The table below lists the density, volume per atom and formation energy of 8 crystals of space group Pmn2_1. All values were calculated with r2SCAN using VASP.

| crystal | density (g/cm³) | volume per atom (Å³) | formation energy (eV/atom) |
|---|---|---|---|
| ScAlN2 | 3.5 | 11.92 | −1.76 |
| Al2SbAs | 4.0 | 26.02 | −0.42 |
| InAlN2 | 5.5 | 12.75 | −0.83 |
| TiWO5 | 5.6 | 13.19 | −2.66 |
| In2PN | 5.7 | 20.09 | −0.10 |
| TaNbO4 | 7.9 | 11.82 | −2.83 |
| TiNiGePb | 8.7 | 18.40 | −0.24 |
| GaNiIrBi | 12.3 | 17.90 | −0.09 |

The volume per atom ranges from 11.82 Å³ for TaNbO4 to 26.02 Å³ for Al2SbAs. There is a tendency in the table for the volume per atom to be larger where the formation energy is higher. The tendency is not without exceptions. Compare GaNiIrBi with Al2SbAs: the formation energy of GaNiIrBi, −0.09 eV/atom, is higher than the −0.42 eV/atom of Al2SbAs, and yet the volume per atom of GaNiIrBi, 17.90 Å³, is smaller than that of Al2SbAs, 26.02 Å³.